# Computed values for oxygen interstitials: density of states near the Fermi level and maximum atomic spin moment

The following table contains the density of states near the Fermi level and maximum atomic spin moment of 6 oxygen interstitials. None of the values are measured. They were obtained from calculations with r2SCAN in the unnamed plane-wave code. Before these calculations, the structures had been relaxed with PBE.

| crystal | crystal structure | defect | DOS within 0.4 eV of the Fermi level (states/eV per atom) | max. spin moment of an atom (μB) |
|---|---|---|---|---|
| Fe4Co | I4/m | O interstitial, cell of 26 atoms | 0.438 | 2.89 |
| Fe3Ni2 | C2/m | O interstitial, cell of 31 atoms | 0.680 | 2.94 |
| IrMo3O8 | R-3 | O interstitial, cell of 25 atoms | 0.291 | 1.00 |
| CrMo3N4 | P-3m1 | O interstitial, cell of 33 atoms | 0.389 | 2.25 |
| TiVO4 | Pc | O interstitial, cell of 37 atoms | 0.163 | 0.92 |
| HfFe2 | cubic Laves | O interstitial, cell of 25 atoms | 0.485 | 2.48 |

The density of states near the Fermi level and the maximum atomic spin moment tend to rise together: most crystals with a higher density of states near the Fermi level also have a larger maximum atomic spin moment. Not every pair follows this rule. With 0.485 states/eV per atom against 0.438 states/eV per atom, the O interstitial in HfFe2 has a higher density of states near the Fermi level than the O interstitial in Fe4Co, but its maximum atomic spin moment is smaller: 2.48 μB compared with 2.89 μB.

If the table is divided into the 3 crystals that contain iron and the others, the mean maximum atomic spin moment of the two groups is 2.77 μB and 1.39 μB respectively. The largest maximum atomic spin moment in the table belongs to the O interstitial in Fe3Ni2 (2.94 μB), while the O interstitial in TiVO4 has the smallest (0.92 μB).